**Calculated distance to the site's neighbours, maximum gap near the Fermi level and change in volume per atom of zinc-doped crystals**

Each of the 10 zinc-doped crystals in the table has its distance to the site's neighbours, maximum gap near the Fermi level and change in volume per atom from a calculation with r2SCAN, run in VASP.

```
crystal    crystal structure                      defect  mean distance to neighbours (Å)  max. gap near the Fermi level (eV)  change in volume (%)
BeO                 P4_2/mnm  Zn-doped, cell of 32 atoms                           1.8975                               6.712                   4.1
Ag2CO3                P2_1/m  Zn-doped, cell of 36 atoms                           2.0224                               0.659                   0.0
AlIn3N4                P-43m  Zn-doped, cell of 32 atoms                           2.0532                               0.643                   1.1
ScAlN2                  R-3m  Zn-doped, cell of 32 atoms                           2.1798                               1.012                   1.2
Cd2SnO4                 Pbam  Zn-doped, cell of 28 atoms                           2.2388                               1.101                  -1.8
AlP                 wurtzite  Zn-doped, cell of 36 atoms                           2.3701                               2.234                  -0.1
Al4BAs5                  R3m  Zn-doped, cell of 30 atoms                           2.4194                               0.372                  -0.3
Al2Ga3As5                R3m  Zn-doped, cell of 30 atoms                           2.4428                               1.075                  -0.2
AlInAsP                 P3m1  Zn-doped, cell of 36 atoms                           2.4609                               1.312                  -0.3
Al2GaSb3                P3m1  Zn-doped, cell of 36 atoms                           2.6364                               0.711                  -0.3
```

In general, the distance to the site's neighbours is smaller where the change in volume per atom is larger, though not in every case. Zn-doped Al2Ga3As5 and Zn-doped Cd2SnO4 go against the tendency. With -0.2 % against -1.8 %, the change in volume per atom of Zn-doped Al2Ga3As5 is larger, while its distance to the site's neighbours, 2.4428 Å, is larger than that of Zn-doped Cd2SnO4, 2.2388 Å. A mean distance to the site's neighbours of 2.0529 Å holds for the 3 crystals that contain oxygen, against 2.3661 Å for the rest.